# Debye temperature, elastic constant C44 and maximum atomic spin moment for a set of crystals of two elements

Here you find 8 crystals of two elements with their Debye temperature, elastic constant C44 and maximum atomic spin moment, all calculated with r2SCAN using VASP.

| crystal | elastic Debye temperature (K) | C44 (GPa) | max. spin moment of an atom (μB) |
|---|---|---|---|
| EuSe (rock salt) | 239.37 | 22.91 | 6.548 |
| CrTe (rock salt) | 268.39 | 24.14 | 3.952 |
| EuB6 (Pm-3m) | 726.25 | 71.82 | 6.432 |
| MnB2 (P6/mmm) | 739.49 | 85.67 | 2.983 |
| ScNi3 (Cu3Au type) | 467.40 | 100.34 | 0.297 |
| Ni7Cu (Fm-3m) | 488.49 | 138.74 | 0.718 |
| AlNi3 (Cu3Au type) | 538.47 | 150.59 | 0.332 |
| CrB2 (P6/mmm) | 1016.47 | 168.88 | 2.175 |

- The largest maximum atomic spin moment in the table belongs to EuSe (6.548 μB), the smallest to ScNi3 (0.297 μB).
- I see a tendency for elastic constant C44 and maximum atomic spin moment to move in opposite directions, with some exceptions.
- Compare CrB2 with ScNi3: with elastic constant C44 values of 168.88 GPa and 100.34 GPa, the elastic constant C44 of CrB2 is higher. Its maximum atomic spin moment, however, is larger, at 2.175 μB against 0.297 μB.
- The 3 crystals that contain nickel have a mean maximum atomic spin moment of 0.449 μB. For the others the mean is 4.418 μB.